**Computed shear modulus, c-axis lattice thermal conductivity at 300 K and bulk modulus for crystals of space group R-3m**

Listed below are shear modulus, c-axis lattice thermal conductivity at 300 K and bulk modulus of 8 crystals of space group R-3m. Every value was calculated with PET-MAD-S 1.6 using UPET.

<table>
<tr><th>crystal</th><th>shear modulus (GPa)</th><th>c-axis lattice thermal conductivity at 300 K (W/(m K))</th><th>bulk modulus (GPa)</th></tr>
<tr><td>Sr2AsBr</td><td>19.8</td><td>1.0</td><td>30</td></tr>
<tr><td>MgCdSe2</td><td>36.1</td><td>2.1</td><td>65</td></tr>
<tr><td>ZnSiN2</td><td>116.2</td><td>6.4</td><td>249</td></tr>
<tr><td>Sc3GaN4</td><td>130.8</td><td>4.1</td><td>215</td></tr>
<tr><td>Sc4GaN5</td><td>137.3</td><td>4.9</td><td>212</td></tr>
<tr><td>ScAl2InN4</td><td>151.7</td><td>9.4</td><td>226</td></tr>
<tr><td>Sc3AlN4</td><td>163.2</td><td>19.4</td><td>212</td></tr>
<tr><td>GaAlN2</td><td>173.3</td><td>9.2</td><td>255</td></tr>
</table>

Sc3AlN4 shows the highest c-axis lattice thermal conductivity at 300 K here (19.4 W/(m K)), Sr2AsBr the lowest (1.0 W/(m K)). As a rule, a higher c-axis lattice thermal conductivity at 300 K goes with a higher shear modulus in this table.

Against the trend, the shear modulus of ZnSiN2 (116.2 GPa) is lower than that of Sc3GaN4 (130.8 GPa), even though the c-axis lattice thermal conductivity at 300 K of ZnSiN2 is higher, 6.4 W/(m K) against 4.1 W/(m K). On average, the c-axis lattice thermal conductivity at 300 K is 12.7 W/(m K) for the 3 crystals that contain aluminium and 3.7 W/(m K) for the others.